For 11 point defects in crystals that contain gallium, the distance to the site's neighbours and maximum gap near the Fermi level were determined by calculation. The method was r2SCAN+D3(BJ)-ATM and the code was the unnamed code.

```
crystal        crystal structure                                              defect  mean distance to neighbours (Å)  max. gap near the Fermi level (eV)
GaN                     wurtzite                                            6.25% Re                            2.028                                 2.6
GaCuSe2                    I-42d                          Hg-doped, cell of 32 atoms                            2.614                                 0.6
Ga2HgSe4                     I-4                                              25% Bi                            2.769                                 0.5
Ga2TeSe                      R3m  14.3% As, −0.5% biaxial strain in the (0001) plane                            2.448                                 0.6
GaInO3                  P6_3/mmc                                            7.14% Al                            1.871                                 2.3
GaAlP2                     P-4m2                          Si-doped, cell of 32 atoms                            2.279                                 1.8
Al2GaInAsP3                   Cm                          Mg-doped, cell of 48 atoms                            2.493                                 1.6
Sc3GaN4                     R-3m                           O-doped, cell of 32 atoms                            2.249                                 0.9
Ga2CuAgTe2Se2                 C2                           I-doped, cell of 40 atoms                            2.831                                 0.5
Ga2TeS2                   I4_1md                          Cl-doped, cell of 30 atoms                            2.826                                 1.4
ZnGa2O4                   spinel                           B-doped, cell of 56 atoms                            1.571                                 3.2
```

- On the whole, the data show an inverse tendency, with a smaller maximum gap near the Fermi level mostly found alongside a larger distance to the site's neighbours.
- One exception is Cl-doped Ga2TeS2 relative to Ga2TeSe with 14.3% As. The distance to the site's neighbours is 2.826 Å for Cl-doped Ga2TeS2 and 2.448 Å for Ga2TeSe with 14.3% As, but the maximum gap near the Fermi level of Cl-doped Ga2TeS2, 1.4 eV, is larger than the 0.6 eV of Ga2TeSe with 14.3% As.
- Values of the distance to the site's neighbours range from 1.571 Å for B-doped ZnGa2O4 to 2.831 Å for I-doped Ga2CuAgTe2Se2.
- Averaged over the 4 crystals that contain selenium, the distance to the site's neighbours is 2.665 Å. For the other crystals the mean is 2.188 Å.